**Table: mean nearest-neighbour distance and band gap of crystals of space group P4mm**

This table holds the calculated mean nearest-neighbour distance and band gap of 7 crystals of space group P4mm. The calculations were done in Quantum ESPRESSO at the LDA level. Measured band gaps are usually larger than those calculated with LDA.

```
crystal    mean nearest-neighbour distance (Å)  band gap (eV)
MgTiO3                                   1.864          2.854
BaTiO3                                   2.084          1.817
Al3NiPtRh                                2.519          0.000
AgAu3PtIr                                2.737          0.000
SrTiO3                                   2.072          1.883
BaYFeCuO5                                2.036          0.000
CaTiO3                                   1.956          2.205
```

Crystals with a larger band gap mostly have a smaller mean nearest-neighbour distance. An exception: BaTiO3 has a band gap of 1.817 eV and BaYFeCuO5 one of 0.000 eV, so the band gap of BaTiO3 is larger. Even so, the mean nearest-neighbour distance of BaTiO3 (2.084 Å) is larger than that of BaYFeCuO5 (2.036 Å). Going down the group in the series MgTiO3 2.854 eV, CaTiO3 2.205 eV, SrTiO3 1.883 eV, BaTiO3 1.817 eV, the band gap falls at every step.